Below you will find 18 films with (001) faces, together with their minimum direct gap, electron affinity and ionisation energy. These numbers were calculated using GPAW and HSE06@PBE. These calculations start from crystal structures that had been relaxed with another method, namely PBEsol.

```
crystal        crystal structure                    film  minimum direct gap (eV)  electron affinity (eV)  ionisation energy (eV)
Si(001)                     C2/m        20.4 Å, H-capped                    1.414                   3.767                   4.933
BaZrS3(001)                 Pnma                   3.5 Å                    1.902                   3.404                   5.307
ZnO(001)               rock salt                  19.2 Å                    3.801                   3.944                   6.530
MgS(001)               rock salt                   7.8 Å                    4.313                   2.360                   6.226
CsCl(001)              rock salt                  10.4 Å                    5.943                   0.890                   6.809
InS(001)                    Pnnm                   5.9 Å                    1.753                   4.590                   5.973
SnO2(001)                 rutile                   9.6 Å                    2.250                   5.729                   7.979
LiCl(001)              rock salt                  10.2 Å                    7.153                   0.936                   8.037
GeO2(001)                      –  7 Å, Ge at the surface                    2.269                   6.183                   8.442
Al2Si2O7(001)               C2/c                  13.2 Å                    6.622                   1.628                   8.248
NaH(001)               rock salt                  21.6 Å                    4.624                   0.819                   4.917
PbTe(001)              rock salt                  16.1 Å                    1.100                   3.578                   4.678
ZrSiO4(001)                    –  13 Å, O at the surface                    6.344                   2.449                   8.725
BaSe(001)              rock salt                   9.8 Å                    2.773                   2.051                   4.824
RbCl(001)              rock salt                   9.8 Å                    6.050                   1.007                   7.056
PbGeO3(001)                 C2/m                   6.7 Å                    3.020                   3.766                   6.733
ZnSnO3(001)                 C2/m                   5.9 Å                    3.660                   5.417                   8.969
HfO2(001)               I4_1/amd                   7.8 Å                    5.655                   1.630                   7.139
```

The largest electron affinity in this table is that of GeO2(001), 6.183 eV, while the smallest is that of NaH(001), 0.819 eV. Broadly speaking, where the minimum direct gap is larger, the electron affinity is smaller.

Not every pair follows this. The electron affinity of GeO2(001) (6.183 eV) is larger than that of PbTe(001) (3.578 eV), even though GeO2(001) has a larger minimum direct gap, 2.269 eV against 1.100 eV. Splitting the table in two is useful here: the 3 crystals that contain chlorine average 0.944 eV in electron affinity, and the others average 3.421 eV.